Consider the 6 crystals of three elements in the table below, whose volume per atom, minimum optical phonon frequency, c-axis product of resistivity and mean free path and basal-plane Drude plasma energy have been obtained from PBEsol calculations run in VASP 6.6.1.

```
crystal   structure  volume per atom (Å³)  min. optical phonon at Γ (cm⁻¹)  c-axis product of resistivity and mean free path (×10⁻¹⁶ Ω m²)  basal-plane Drude plasma energy (eV)
Ga2PtRh      P4/mmm                14.096                             73.8                                                            20.9                                 6.572
NbAl2Ir      P4/mmm                15.040                             97.9                                                            20.3                                 6.070
TaAl2Ru3     P4/mmm                14.033                             93.1                                                            12.7                                 4.989
AlWC2         P-6m2                11.470                            223.2                                                             8.2                                 5.511
Co2NiPt        P4mm                11.748                            144.7                                                             7.9                                 5.053
ZrNi2Si2     I4/mmm                13.425                            171.6                                                             7.1                                 4.628
```

If we order the crystals by minimum optical phonon frequency, the volume per atom mostly decreases along the list, so a higher minimum optical phonon frequency tends to come with a smaller volume per atom. A case that runs against it is NbAl2Ir, whose minimum optical phonon frequency of 97.9 cm⁻¹ exceeds the 73.8 cm⁻¹ of Ga2PtRh, while its volume per atom of 15.040 Å³ is larger than the value for Ga2PtRh, 14.096 Å³. The volume per atom is largest for NbAl2Ir, at 15.040 Å³, and smallest for AlWC2, at 11.470 Å³.